Calculations with PBE+D3(BJ), performed in GPAW, provide the minimum direct gaps of the 12 crystals of space group C2/m shown below. The geometries come from an earlier relaxation with PBEsol. The mean atomic mass is not a calculated result but follows directly from the chemical formula.

| crystal | minimum direct gap (eV) | mean atomic mass (u) |
|---|---|---|
| Ga2AsP | 0.7 | 61.34 |
| Ca3PbO4 | 2.7 | 48.93 |
| MgSiO3 | 4.7 | 20.08 |
| Zn3As2S2Cl8 | 2.4 | 46.25 |
| Al2O3 | 5.0 | 20.39 |
| AgSbO2 | 1.8 | 65.41 |
| Zn3Sb2S2Cl8 | 2.8 | 52.49 |
| SrCa3O4 | 3.8 | 33.98 |
| AgBiO2 | 2.0 | 87.21 |
| Lu2Si2O7 | 4.8 | 47.10 |
| Mg5Cd2O7 | 2.5 | 32.74 |
| Zn3Bi2S2Cl8 | 2.7 | 64.12 |

Across the table, the minimum direct gap is usually smaller where the mean atomic mass is higher. Against this tendency, the minimum direct gap of Zn3Sb2S2Cl8 is larger than that of Zn3As2S2Cl8, 2.8 eV as opposed to 2.4 eV, even though Zn3Sb2S2Cl8 has the higher mean atomic mass of the two (52.49 u as opposed to 46.25 u). The largest minimum direct gap belongs to Al2O3 (5.0 eV), the smallest to Ga2AsP (0.7 eV).